The effective electron mass, volume per atom and band gap of crystals that contain oxygen

For 10 crystals that contain oxygen, the effective electron mass, volume per atom and band gap given below were calculated with r2SCAN+rVV10 using the unnamed code.

```json
[
  {"crystal": "TiSiO4", "structure": "P6_3mc", "electron mass (mₑ)": 2.92, "volume per atom (Å³)": 20.4, "band gap (eV)": 4.59},
  {"crystal": "MnCrAl2Cl4O4", "structure": "Fmm2", "electron mass (mₑ)": 1.01, "volume per atom (Å³)": 15.3, "band gap (eV)": 0.51},
  {"crystal": "Ba4MgZr5O15", "structure": "Cmmm", "electron mass (mₑ)": 0.88, "volume per atom (Å³)": 14.5, "band gap (eV)": 3.54},
  {"crystal": "K3NaTe2O8", "structure": "P-3m1", "electron mass (mₑ)": 0.55, "volume per atom (Å³)": 16.8, "band gap (eV)": 3.25},
  {"crystal": "K3NaSe2O8", "structure": "P-3m1", "electron mass (mₑ)": 0.55, "volume per atom (Å³)": 15.3, "band gap (eV)": 4.70},
  {"crystal": "Li2Nb2PbO7", "structure": "I4/mmm", "electron mass (mₑ)": 0.47, "volume per atom (Å³)": 11.7, "band gap (eV)": 1.99},
  {"crystal": "Ba2TiPbO6", "structure": "Amm2", "electron mass (mₑ)": 0.45, "volume per atom (Å³)": 14.4, "band gap (eV)": 1.02},
  {"crystal": "ZrSn2Pb3O9", "structure": "P-3m1", "electron mass (mₑ)": 0.31, "volume per atom (Å³)": 13.7, "band gap (eV)": 3.13},
  {"crystal": "ZrHf2Pb3O9", "structure": "P-3m1", "electron mass (mₑ)": 0.29, "volume per atom (Å³)": 14.1, "band gap (eV)": 2.87},
  {"crystal": "SiGe3Sn4O16", "structure": "Immm", "electron mass (mₑ)": 0.24, "volume per atom (Å³)": 10.4, "band gap (eV)": 2.12}
]
```

Of all entries, the largest volume per atom belongs to TiSiO4 (20.4 Å³) and the smallest volume per atom to SiGe3Sn4O16 (10.4 Å³). Crystals with a larger volume per atom generally have a larger effective electron mass as well. ZrHf2Pb3O9 has a larger volume per atom than Li2Nb2PbO7 (14.1 Å³ against 11.7 Å³), yet its effective electron mass is smaller, at 0.29 mₑ against 0.47 mₑ.